This table gathers density of states near the Fermi level, surface energy and work function for 7 films that contain titanium. All of them came from LDA calculations run in VASP 6.6.1.

<table>
<tr><th>crystal</th><th>crystal structure</th><th>film</th><th>DOS within 0.2 eV of the Fermi level (states/eV per atom)</th><th>surface energy (J/m²)</th><th>work function (eV)</th></tr>
<tr><td>TiN(001)</td><td>rock salt</td><td>14.6 Å</td><td>0.4</td><td>1.7</td><td>3.205</td></tr>
<tr><td>TiSi(100)</td><td>Pnma</td><td>12.8 Å</td><td>0.5</td><td>2.7</td><td>3.211</td></tr>
<tr><td>HfTi5N6(100)</td><td>C2/m</td><td>9.0 Å</td><td>0.4</td><td>3.2</td><td>3.533</td></tr>
<tr><td>TiCu(110)</td><td>P4/mmm</td><td>7.4 Å</td><td>1.5</td><td>2.1</td><td>4.116</td></tr>
<tr><td>Ti2Ag(001)</td><td>I4/mmm</td><td>5.9 Å</td><td>2.1</td><td>3.0</td><td>4.354</td></tr>
<tr><td>TiWSi4(110)</td><td>F222</td><td>8.0 Å</td><td>0.5</td><td>2.7</td><td>4.532</td></tr>
<tr><td>TiMo(010)</td><td>Cmmm</td><td>9.2 Å</td><td>1.0</td><td>2.5</td><td>4.893</td></tr>
</table>

Knowing the work function of a crystal here said little about its surface energy. Similar work functions did not mean similar surface energies: TiN(001) and TiSi(100) had 3.205 eV and 3.211 eV, but 1.7 J/m² and 2.7 J/m². The highest surface energy belonged to HfTi5N6(100) (3.2 J/m²), the lowest to TiN(001) (1.7 J/m²).